### Calculated Young's modulus, elastic constant C13 and minimum optical phonon frequency of crystals that contain silver

For 11 crystals that contain silver, the Young's modulus, elastic constant C13 and minimum optical phonon frequency were calculated in UPET with PET-OMat-S, and the table collects the results. The mean atomic mass came from the formula, not from the calculations.

| crystal | structure | Young's modulus (GPa) | mean atomic mass (u) | C13 (GPa) | min. optical phonon at Γ (cm⁻¹) |
|---|---|---|---|---|---|
| CoCuAgMo | F-43m | 97.39 | 82 | 162.1 | 160.6 |
| Al3CoAg | P3m1 | 155.34 | 50 | 65.0 | 133.7 |
| SrAl2Ag | P4/mmm | 60.01 | 62 | 40.7 | 82.3 |
| YAl3Ag2 | P6/mmm | 100.55 | 64 | 59.7 | 67.5 |
| SrCoAgAs2 | P4/nmm | 97.33 | 81 | 57.1 | 61.9 |
| CoCuAg2 | P-6m2 | 98.63 | 85 | 77.6 | 54.8 |
| CoCu2Ag | P-6m2 | 114.94 | 73 | 82.9 | 54.2 |
| Ga3Ag2 | P-3m1 | 23.99 | 85 | 55.0 | 47.2 |
| Ag2Pb3 | P-3m1 | 22.02 | 167 | 37.1 | 43.3 |
| AlAgTe2 | P-4m2 | 42.11 | 98 | 35.4 | 41.9 |
| AgAuSn2 | P-6m2 | 36.83 | 136 | 45.6 | 36.0 |

A higher Young's modulus tended to go with a lower mean atomic mass. CoCuAg2 and SrAl2Ag went against this. CoCuAg2 had the higher Young's modulus, 98.63 GPa against 60.01 GPa, but its mean atomic mass, 85 u, was higher than the 62 u of SrAl2Ag. For the crystals that contain cobalt, 5 in all, the mean Young's modulus came to 112.73 GPa. The others averaged 47.59 GPa. For Young's modulus, the extremes were Al3CoAg at 155.34 GPa and Ag2Pb3 at 22.02 GPa.